**Point defects in crystals that contain selenium: maximum gap near the Fermi level, defect formation energy and maximum shift of a host atom**

This section reports maximum gap near the Fermi level, defect formation energy and maximum shift of a host atom of 14 point defects in crystals that contain selenium, computed with r2SCAN in the unnamed plane-wave code.

| crystal | crystal structure | defect | max. gap near the Fermi level (eV) | defect formation energy (eV) | max. shift of a host atom (Å) |
|---|---|---|---|---|---|
| Li2In2SeS3 | C2 | Se-on-S antisite (site 2 of 2), cell of 48 atoms | 2.49 | 0.226 | 0.1 |
| Zn6SeS5 | Cm | Se-on-S antisite (site 2 of 5), cell of 24 atoms | 2.41 | 0.346 | 0.1 |
| SrSe | rock salt | Se interstitial, cell of 33 atoms | 2.38 | 2.122 | 0.5 |
| Zn5Cd2Se2S5 | R3m | O interstitial, cell of 43 atoms | 1.76 | 0.358 | 0.5 |
| ThSeO | P4/nmm | Se vacancy, cell of 23 atoms | 1.64 | 4.305 | 0.1 |
| Th2SeN2 | I4/mmm | Se vacancy, cell of 24 atoms | 1.45 | 4.774 | 0.1 |
| Zn3Cd4SeS6 | R3m | S vacancy (site 6 of 6), cell of 41 atoms | 1.33 | 2.897 | 0.5 |
| ScSbTe2Se | – | Te-on-Se antisite, sheet, cell of 35 atoms | 1.24 | 0.189 | 0.1 |
| Cd3SeS2 | P3m1 | Ne interstitial, cell of 55 atoms | 1.18 | 0.811 | 0.1 |
| PtSn3SeS7 | R3m | Pt-on-Sn antisite, cell of 24 atoms | 0.98 | -0.002 | 0.2 |
| In4SeS5 | C2 | Se-on-S antisite (site 3 of 3), cell of 40 atoms | 0.71 | 0.260 | 0.1 |
| Cd5Hg2Te6Se | Imm2 | Cd interstitial, cell of 29 atoms | 0.49 | 1.131 | 1.7 |
| Zn3Hg2Se5 | R3m | Zn-on-Hg antisite (site 2 of 2), cell of 30 atoms | 0.40 | -1.333 | 0.3 |
| ZrHf3Si4Se2S2 | I4mm | Se-on-S antisite, cell of 48 atoms | 0.28 | 0.487 | 0.0 |

The Se vacancy in Th2SeN2 has the highest defect formation energy in this set (4.774 eV). The lowest value is that of the Zn-on-Hg antisite in Zn3Hg2Se5 (-1.333 eV). The defect formation energy and the maximum gap near the Fermi level show no consistent trend with respect to each other here. The defects carry no charge, and the atoms added or removed are exchanged with the pure elements.